We calculated the minimum direct gaps of 10 crystals that contain bromine. The method was MS2. The program was GPAW 26.7.0. The results are collected in the table below. Before these calculations, the structures were relaxed. The method used for that step was r2SCAN+D3(BJ). The mean atomic mass is not a calculated result. It follows directly from the chemical formula.

```
crystal          minimum direct gap (eV)  mean atomic mass (u)
AuBr (P4_2/ncm)                     1.77                   138
SnPbBr6 (P312)                      2.13                   101
ZrPbBr6 (P312)                      2.85                    97
GePbBr6 (P312)                      1.57                    95
TiPbBr6 (P312)                      1.69                    92
CdBr2 (R-3m)                        3.54                    91
Zn2PBr (P3m1)                       0.20                    60
HBr (P6_3/mmc)                      1.33                    40
HBr (Cmc2_1)                        5.43                    40
HBr (I4mm)                          4.93                    40
```

Which crystal has the largest minimum direct gap? The answer is HBr (Cmc2_1), with 5.43 eV. The smallest minimum direct gap is found for Zn2PBr, with 0.20 eV. Next, compare the minimum direct gap with the mean atomic mass. In this table, the two show no clear relation. Let us compare averages. The 3 crystals that contain hydrogen have a mean minimum direct gap of 3.90 eV. The rest have a mean minimum direct gap of 1.96 eV.